The values in the table are computed ones: the density, elastic constant C33 and elastic constant C12 of 13 crystals of space group P-6m2, from PET-MAD-S 1.6 runs in UPET. We list the mean atomic mass as well, but it is fixed by the formula and not computed in these runs.

<table>
<tr><th>crystal</th><th>density (g/cm³)</th><th>C33 (GPa)</th><th>C12 (GPa)</th><th>mean atomic mass (u)</th></tr>
<tr><td>Al2CuSiN4</td><td>4.23</td><td>274.6</td><td>255.99</td><td>25.20</td></tr>
<tr><td>Li2AgSbO4</td><td>4.85</td><td>60.8</td><td>251.51</td><td>38.44</td></tr>
<tr><td>HfInN2F</td><td>8.11</td><td>490.0</td><td>211.30</td><td>68.06</td></tr>
<tr><td>Cr2CO</td><td>6.55</td><td>649.2</td><td>167.39</td><td>33.00</td></tr>
<tr><td>Zr3HfNb4N8</td><td>8.63</td><td>550.7</td><td>144.73</td><td>58.49</td></tr>
<tr><td>NbVRuC</td><td>8.48</td><td>418.2</td><td>126.01</td><td>64.23</td></tr>
<tr><td>AlRuWC</td><td>11.02</td><td>487.3</td><td>108.13</td><td>80.98</td></tr>
<tr><td>TiTa2CN2</td><td>11.74</td><td>608.0</td><td>96.78</td><td>74.97</td></tr>
<tr><td>TaNbP2</td><td>8.80</td><td>362.4</td><td>93.04</td><td>83.95</td></tr>
<tr><td>BaPtPb</td><td>9.63</td><td>44.8</td><td>74.67</td><td>179.87</td></tr>
<tr><td>ZrHf5</td><td>12.00</td><td>192.1</td><td>60.46</td><td>163.95</td></tr>
<tr><td>SnPbBi2</td><td>7.73</td><td>93.8</td><td>58.94</td><td>185.97</td></tr>
<tr><td>LaMg2Te3F</td><td>5.47</td><td>94.6</td><td>45.61</td><td>84.19</td></tr>
</table>

The elastic constant C12 spans the range from 45.61 GPa for LaMg2Te3F to 255.99 GPa for Al2CuSiN4. Crystals with a higher elastic constant C12 tend to have a lower mean atomic mass, though this is not a strict rule. The tendency does not hold for HfInN2F and Zr3HfNb4N8. The elastic constant C12 of HfInN2F is higher, 211.30 GPa compared with 144.73 GPa, but its mean atomic mass, 68.06 u, is higher than that of Zr3HfNb4N8, 58.49 u. The mean elastic constant C12 is 177.20 GPa among the 4 crystals that contain nitrogen and 109.53 GPa among the rest.